**Crystals that contain tin and their densities**

Listed below are 8 crystals that contain tin together with their densities. These values were obtained from calculations with PBE performed in VASP. Unlike the other columns, the mean atomic mass was derived from the formula of each crystal rather than calculated.

```
crystal            mean atomic mass (u)  density (g/cm³)
KSnS3 (P4/mmm)                     50.8              2.5
BaCaSn4O8 (P-31m)                  55.7              5.6
Sn2TeO3 (P4/mmm)                   68.8              5.9
SnO3 (R-3m)                        41.7              6.2
Sn3Se (Fm-3m)                     108.8              7.0
TaSnBr (Pmmm)                     126.5              7.8
IrSn (NiAs type)                  155.5             13.0
Os2Sn (P6/mmm)                    166.4             16.1
```

The mean atomic mass and the density tended to rise together: where the mean atomic mass was higher, the density was usually higher as well. This did not hold for BaCaSn4O8 and SnO3. The mean atomic mass of BaCaSn4O8, 55.7 u, exceeded that of SnO3, 41.7 u, but the density of BaCaSn4O8 was lower, at 5.6 g/cm³ against 6.2 g/cm³. The density difference between BaCaSn4O8 and SnO3 arose from the space per atom: the atoms of BaCaSn4O8 occupied 16.39 Å³ and those of SnO3 11.25 Å³, which more than offset the greater mean atomic mass of BaCaSn4O8. Of the crystals in the table, Os2Sn had the highest density, at 16.1 g/cm³, and KSnS3 the lowest, at 2.5 g/cm³. PBE usually gives volumes slightly larger than measured ones, and therefore densities that are slightly too low.